Listed below are 8 mercury-doped crystals that contain nitrogen with their maximum gap near the Fermi level and substitution energy, as calculated with PBE in Quantum ESPRESSO 7.5.

```
crystal	crystal structure	defect	max. gap near the Fermi level (eV)	substitution energy (eV)
Al4GaInN6	P3m1	Hg-doped, cell of 36 atoms	1.338	6.58
Na3BN2	P2_1/c	Hg-doped, cell of 24 atoms	0.932	5.51
GaAlN2	C222	Hg-doped, −0.5% biaxial strain in the (110) plane, cell of 32 atoms	1.666	6.92
LiZnN	half-Heusler	Hg-doped, cell of 48 atoms	0.740	5.12
Sc3GaN4	R-3m	Hg-doped, cell of 32 atoms	0.382	4.50
Al5Ga2InN8	P-42m	Hg-doped, cell of 32 atoms	1.541	6.89
GaN	zinc blende	Hg-doped, cell of 32 atoms	1.120	4.91
Y2ScInN4	I-4m2	Hg-doped, cell of 32 atoms	0.367	2.55
```

The table showed a tendency for crystals of higher substitution energy to have a larger maximum gap near the Fermi level. Compared with Hg-doped GaN, Hg-doped Na3BN2 had a higher substitution energy, 5.51 eV against 4.91 eV, but a smaller maximum gap near the Fermi level, 0.932 eV against 1.120 eV, contrary to the tendency. Of the crystals listed, Hg-doped GaAlN2 had the highest substitution energy, 6.92 eV, and Hg-doped Y2ScInN4 had the lowest substitution energy, 2.55 eV. Divided into the 3 crystals that contain aluminium and the remaining ones, the table gave mean values of substitution energy of 6.80 eV and 4.52 eV. Each defect was neutral, and its energy was referred to atoms exchanged with the pure elements.